**Poisson's ratio, Young's modulus and density of crystals that contain indium**

We calculated the Poisson's ratio, Young's modulus and density of 8 crystals that contain indium with PBE+D4, using CP2K, and collect the values below.

| crystal | structure | Poisson's ratio | Young's modulus (GPa) | density (g/cm³) |
|---|---|---|---|---|
| InN | zinc blende | 0.324 | 135.0 | 6.716 |
| InAs | Immm | 0.322 | 74.0 | 6.842 |
| In2PN | Pmc2_1 | 0.321 | 95.0 | 5.592 |
| GaInN2 | P3m1 | 0.297 | 179.2 | 6.444 |
| BaInIO2 | Cmcm | 0.296 | 41.2 | 5.238 |
| InP | rock salt | 0.285 | 106.7 | 5.875 |
| Al3InSb2As2 | Amm2 | 0.274 | 78.8 | 4.478 |
| InBPN | P3m1 | 0.259 | 190.4 | 5.122 |

The density spans from 4.478 g/cm³ for Al3InSb2As2 to 6.842 g/cm³ for InAs. In most pairs of crystals, the one with the higher Poisson's ratio also has the higher density. An exception appears between InN (Poisson's ratio 0.324, density 6.716 g/cm³) and InAs (Poisson's ratio 0.322, density 6.842 g/cm³). The Poisson's ratio is higher for InN, but its density is lower.